Below are 10 crystals that contain gallium, each with its density, volume per atom and maximum atomic spin moment as calculated with r2SCAN in VASP 6.6.1.

| crystal | density (g/cm³) | volume per atom (Å³) | max. spin moment of an atom (μB) |
|---|---|---|---|
| GaNi3 (Cu3Au type) | 9.200 | 11.1 | 0.352 |
| La2GaRuO6 (I4/m) | 7.446 | 12.1 | 0.776 |
| V3GaCo4 (I4/mmm) | 8.001 | 11.9 | 1.307 |
| VGaO3 (R3c) | 5.601 | 10.0 | 1.873 |
| V5MnGa2Co8 (Amm2) | 8.067 | 11.8 | 3.359 |
| Mn2GaAgSe4 (I-42m) | 4.970 | 25.2 | 4.424 |
| SmGa3Cu (I-4m2) | 7.555 | 18.6 | 5.331 |
| SmGa3Pd (I-4m2) | 8.040 | 19.2 | 5.333 |
| SmGa3Au (I-4m2) | 9.265 | 19.9 | 5.352 |
| SmGa3Ag (I-4m2) | 7.714 | 20.1 | 5.364 |

- SmGa3Ag has the largest maximum atomic spin moment in the table, at 5.364 μB, and GaNi3 the smallest, at 0.352 μB.
- The table shows a tendency for the volume per atom to increase along with the maximum atomic spin moment.
- Counter to this tendency, the volume per atom of VGaO3 (10.0 Å³) is smaller than that of La2GaRuO6 (12.1 Å³), even though the maximum atomic spin moment of VGaO3 is larger (1.873 μB vs 0.776 μB).